We calculated the change in volume per atom and distance to the site's neighbours of 18 point defects in crystals that contain platinum with r2SCAN+rVV10, using VASP. The table shows the results.

| crystal | crystal structure | defect | change in volume (%) | mean distance to neighbours (Å) |
|---|---|---|---|---|
| PtSnSe4 | P-3m1 | Ga-doped, cell of 24 atoms | −5.1 | 2.62 |
| GdPt2Sn | P6_3/mmc | 12.5% Al | −0.9 | 2.63 |
| HfPtSnSe6 | P3m1 | Bi-doped, cell of 36 atoms | 0.2 | 2.82 |
| Pt3Se5S | R3 | 20% Bi | 0.8 | 2.73 |
| In7Pt3 | Im-3m | 7.14% Hg | 0.2 | 2.85 |
| Pt2Se3S | P3m1 | Fe-doped, cell of 24 atoms | −3.6 | 2.38 |
| Pt3TeSe5 | P3m1 | 20% P | −3.0 | 2.42 |
| PdPt3 | Cu3Au type | 25% Cd | 1.5 | 2.80 |
| HfPtTe2S2 | Pm | Se-doped, cell of 24 atoms | 0.7 | 2.60 |
| PtTe | R-3m | Au-doped, cell of 28 atoms | 0.5 | 2.73 |
| VPtS4 | P-3m1 | Fe-doped, cell of 24 atoms | −1.9 | 2.28 |
| PtSeS | P3m1 | 8.33% N | −3.5 | 2.19 |
| Ni3PtSi4 | Pmc2_1 | 12.5% Sn | 4.5 | 2.64 |
| In2Pt | antifluorite | 6.25% Ga | −1.4 | 2.67 |
| AgPt3 | Cu3Au type | 16.7% Ga | −0.7 | 2.79 |
| Pt4Se7S | Pm | Fe-doped, cell of 24 atoms | −5.4 | 2.38 |
| HfPtSn2S8 | P3m1 | Br-doped, cell of 36 atoms | 1.2 | 2.85 |
| HfPt2SnSe8 | P2/m | Fe-doped, cell of 24 atoms | −1.6 | 2.51 |

- With a distance to the site's neighbours of 2.62 Å, Ga-doped PtSnSe4 is very close to Se-doped HfPtTe2S2 (2.60 Å), but its change in volume per atom of −5.1 % differs clearly from the 0.7 % of Se-doped HfPtTe2S2.
- As a tendency, the change in volume per atom increases with the distance to the site's neighbours, so crystals with a larger distance to the site's neighbours mostly show a larger change in volume per atom.
- The tendency does not hold for In7Pt3 with 7.14% Hg and Ni3PtSi4 with 12.5% Sn. Although the distance to the site's neighbours of In7Pt3 with 7.14% Hg is larger (2.85 Å against 2.64 Å), its change in volume per atom is smaller (0.2 % against 4.5 %).
- On average, the distance to the site's neighbours is 2.49 Å for the 7 crystals that contain sulfur and 2.68 Å for the rest.